## Calculated density of states near the Fermi level, band gap and density, crystals that contain sulfur

Runs in VASP with PBEsol gave the density of states near the Fermi level, band gap and density of the 11 crystals that contain sulfur listed in the table. With PBEsol, calculated band gaps usually came out smaller than measured values. These calculations did not show whether all of these crystals can be made. Some of them exist only on paper.

```
crystal      structure  DOS within 0.2 eV of the Fermi level (states/eV per atom)  band gap (eV)  density (g/cm³)
AuBiSeS            R3m                                                      0.210           0.00            9.721
HgPbTeS           Pmm2                                                      0.092           0.00            8.138
CdSnPbS3          I4mm                                                      0.047           0.00            6.328
BaAg2GeSe3S         Cm                                                      0.010           0.00            5.751
BeTe4S             I-4                                                      0.210           0.00            5.692
Zn4SnS5           R-3m                                                      0.129           0.00            5.229
LaCu2PS2        I4/mmm                                                      1.312           0.00            4.570
Mn4Se3S          P-43m                                                      0.546           0.00            4.327
NaSr2TaS6        Fm-3m                                                      0.780           0.00            4.045
MnS           wurtzite                                                      0.477           0.00            3.401
NaVS2            P-3m1                                                      1.056           0.00            3.260
```

A higher density of states near the Fermi level tended to go with a lower density in this table. One case ran the other way: AuBiSeS, with the higher density of states near the Fermi level (0.210 states/eV per atom against 0.010 states/eV per atom for BaAg2GeSe3S), had a density of 9.721 g/cm³, higher than the 5.751 g/cm³ of BaAg2GeSe3S. The density was highest for AuBiSeS (9.721 g/cm³) and lowest for NaVS2 (3.260 g/cm³).